## Calculated Young's modulus and elastic constant C44 of crystals of two elements

The table lists the Young's modulus and elastic constant C44 of 6 crystals of two elements, calculated with PBEsol+D3(BJ) in Quantum ESPRESSO.

| crystal | structure | Young's modulus (GPa) | C44 (GPa) |
|---|---|---|---|
| AgBr | rock salt | 32 | 5.5 |
| AgI | rock salt | 45 | 10.6 |
| InN | zinc blende | 138 | 80.4 |
| GaN | zinc blende | 269 | 154.3 |
| AlN | zinc blende | 301 | 182.5 |
| BN | zinc blende | 888 | 467.8 |

The highest Young's modulus in the table belongs to BN, at 888 GPa. The lowest Young's modulus belongs to AgBr, at 32 GPa. Arranging the table by the Young's modulus also arranges it by the elastic constant C44, with no crystal out of place. Moving down the group in the series BN 888 GPa, AlN 301 GPa, GaN 269 GPa, InN 138 GPa, the Young's modulus drops at each step.